Table of surface energy, electron affinity, band gap and mean nearest-neighbour distance: films that contain oxygen

For 9 films that contain oxygen we calculated the surface energy, electron affinity, band gap and mean nearest-neighbour distance with r2SCAN in VASP 6.6.1. The values are set out in the following table.

| crystal | crystal structure | film | surface energy (J/m²) | electron affinity (eV) | band gap (eV) | mean nearest-neighbour distance (Å) |
|---|---|---|---|---|---|---|
| ZrGeO4(101) | I4_1/a | 8.8 Å | 1.7 | 2.46 | 3.9 | 1.819 |
| Sc2O3(0001) | R-3c | 7.2 Å | 1.4 | 3.37 | 5.4 | 2.034 |
| Nb2O5(110) | C2/m | 11.0 Å | 0.7 | 4.20 | 2.8 | 1.840 |
| TiSiO4(100) | C2/m | 13.3 Å | 1.1 | 4.21 | 1.8 | 1.792 |
| ZrSO(100) | P4/nmm | 9.0 Å | 1.0 | 4.24 | 1.9 | 2.300 |
| ZnCdO2(11-20) | R3m | 5.1 Å | 0.9 | 4.42 | 1.3 | 1.951 |
| TiGeO4(001) | P2_1/c | 9.8 Å | 1.3 | 4.70 | 2.4 | 1.842 |
| ZnWO4(001) | P2/c | 12.3 Å | 1.2 | 4.95 | 3.1 | 1.856 |
| HfSnO4(100) | Cmmm | 13.4 Å | 1.2 | 5.76 | 2.0 | 2.020 |

ZrGeO4(101) shows the highest surface energy in the table, at 1.7 J/m², whilst Nb2O5(110) shows the lowest, at 0.7 J/m². On the whole, crystals with a higher surface energy also have a larger band gap. Compare TiSiO4(100) with Nb2O5(110): surface energy 1.1 J/m² against 0.7 J/m², band gap 1.8 eV against 2.8 eV. Here the higher surface energy comes with a smaller band gap, contrary to the tendency.